## Overview of electron affinity and minimum direct gap in films with (010) faces

Below are the electron affinity and minimum direct gap of 9 films with (010) faces. All values were calculated with PBEsol using ABINIT.

```
crystal         crystal structure             film  electron affinity (eV)  minimum direct gap (eV)
CaH2(010)                    Pnma            5.3 Å                    1.15                    3.225
SrSnO2(010)                P2_1/m            6.6 Å                    1.85                    2.406
ZrHfO4(010)                P2_1/m            7.1 Å                    2.34                    3.580
YSc2In2N5(010)               Immm            4.7 Å                    2.37                    1.478
Si5Sn(010)                   Imm2  5.9 Å, H-capped                    3.30                    1.043
Al4GaAsP4(010)                 Cm            3.9 Å                    3.85                    2.159
AlGa2AsP2(010)                 Cm            7.8 Å                    4.27                    1.292
HfZn2SnO6(010)             P2_1/c            8.0 Å                    4.57                    1.982
AlGa5P6(010)                   Cm            5.8 Å                    5.20                    0.433
```

The largest electron affinity in the table belongs to AlGa5P6(010) (5.20 eV), the smallest to CaH2(010) (1.15 eV). In most cases, the crystals whose minimum direct gap is larger have a smaller electron affinity. Against the tendency, HfZn2SnO6(010) has a larger minimum direct gap than Si5Sn(010) (1.982 eV against 1.043 eV) and still an electron affinity that is larger, 4.57 eV against 3.30 eV.